For 18 crystals of three elements, the basal-plane lattice thermal conductivity at 300 K and shear modulus were calculated with PET-OMat-S+D3(BJ) using UPET 0.3.1, and the results are collected in the following table.

| crystal | structure | basal-plane lattice thermal conductivity at 300 K (W/(m K)) | shear modulus (GPa) |
|---|---|---|---|
| CsZnSb | P-6m2 | 2.5 | 18 |
| CsMgSb | P4/nmm | 2.9 | 12 |
| Mg2PI | R-3m | 3.0 | 30 |
| CsZnAs | P-6m2 | 3.6 | 19 |
| CsZnP | P-6m2 | 4.6 | 21 |
| In7Sb3As4 | R3m | 5.6 | 19 |
| Ga4In3Sb7 | R3m | 6.6 | 21 |
| LaScO3 | P-6m2 | 7.6 | 36 |
| LaLuO3 | P-6m2 | 7.8 | 33 |
| Zn2TeS | P3m1 | 7.8 | 22 |
| CuInS2 | P-4m2 | 10.5 | 24 |
| NbAlO4 | I-4m2 | 14.1 | 62 |
| Ga5InAs6 | P3m1 | 15.7 | 34 |
| AlInAs2 | P-4m2 | 22.1 | 31 |
| Al7Sb3As4 | R3m | 25.0 | 33 |
| Ga2AsP | P-4m2 | 37.0 | 44 |
| Al2AsP | P3m1 | 52.7 | 42 |
| Al3As2P | P3m1 | 55.1 | 41 |

The basal-plane lattice thermal conductivity at 300 K ranges from 2.5 W/(m K) for CsZnSb to 55.1 W/(m K) for Al3As2P. In these crystals, a higher shear modulus generally goes along with a higher basal-plane lattice thermal conductivity at 300 K. Comparing LaScO3 with AlInAs2 shows a departure from the tendency: LaScO3 has the higher shear modulus (36 GPa versus 31 GPa) but the lower basal-plane lattice thermal conductivity at 300 K (7.6 W/(m K) versus 22.1 W/(m K)).